## Calculated density and effective electron mass for crystals of space group R-3m that contain nitrogen

Here are 7 crystals of space group R-3m that contain nitrogen, and for each one we've got the density and effective electron mass, computed with LDA using GPAW 26.7.0.

```
crystal  density (g/cm³)  electron mass (mₑ)
ScInN2             6.785               0.712
ZnGeN2             7.489               0.439
ZnSiN2             6.059               0.424
Li4NCl             1.791               0.412
Li4BrN             2.590               0.383
Li4IN              3.154               0.367
ZnSnN2             8.193               0.312
```

Between effective electron mass and density there's no clear relation in this table.